Calculated maximum gap near the Fermi level, distance to the site's neighbours and change in volume per atom for point defects in crystals that contain phosphorus

For 16 point defects in crystals that contain phosphorus, the maximum gap near the Fermi level, distance to the site's neighbours and change in volume per atom were calculated with PBE using VASP, and the results are collected in the table below.

```
crystal     crystal structure                      defect  max. gap near the Fermi level (eV)  mean distance to neighbours (Å)  change in volume (%)
B4P3N                   P-43m   O-doped, cell of 32 atoms                                0.44                            1.886                 −2.14
AlGa3B2P6                  Pm                     8.33% C                                0.59                            1.893                 −4.33
Al3B2As3P2                R3m  Si-doped, cell of 30 atoms                                0.42                            1.996                  0.45
AlGa2AsP2                Imm2   N-doped, cell of 30 atoms                                1.02                            2.042                 −3.94
GaBP2                   P-4m2  Zn-doped, cell of 32 atoms                                0.24                            2.302                 −0.57
GaP               zinc blende                    12.5% Ge                                0.83                            2.428                  1.86
GaAlP2                    R3m                      25% Ge                                0.50                            2.431                  0.80
Ga2AsP                    R3m  Ge-doped, cell of 28 atoms                                0.54                            2.478                  1.30
Al2Ga2AsP3               Amm2                      25% Cd                                1.04                            2.521                  2.69
Al5GaAs3P3                 Cm  Se-doped, cell of 24 atoms                                1.18                            2.570                  0.26
InP               zinc blende  Cd-doped, cell of 32 atoms                                0.46                            2.577                 −0.19
Al5InP6                    Cm  Sn-doped, cell of 24 atoms                                1.09                            2.606                  2.42
Al2GaInP4               P-4m2                    12.5% Bi                                0.95                            2.663                  5.79
Al2GaAs2P                P3m1  Te-doped, cell of 24 atoms                                1.04                            2.704                  2.67
Al6Sb2As3P                 Cm  Te-doped, cell of 36 atoms                                0.85                            2.758                  1.34
BaCd2P2                 P-3m1   S-doped, cell of 30 atoms                                0.61                            2.858                  0.90
```

There is a general tendency for the change in volume per atom to rise with the distance to the site's neighbours: a larger distance to the site's neighbours mostly goes with a larger change in volume per atom. S-doped BaCd2P2 and Al2Ga2AsP3 with 25% Cd go against this tendency. The distance to the site's neighbours is larger for S-doped BaCd2P2 (2.858 Å) than for Al2Ga2AsP3 with 25% Cd (2.521 Å), whereas the change in volume per atom of S-doped BaCd2P2, 0.90 %, is smaller than that of Al2Ga2AsP3 with 25% Cd, 2.69 %. Averaged over the 4 crystals that contain boron, the distance to the site's neighbours is 2.019 Å. The remaining crystals average 2.553 Å. Of the crystals in the table, S-doped BaCd2P2 has the largest distance to the site's neighbours (2.858 Å) and O-doped B4P3N the smallest distance to the site's neighbours (1.886 Å).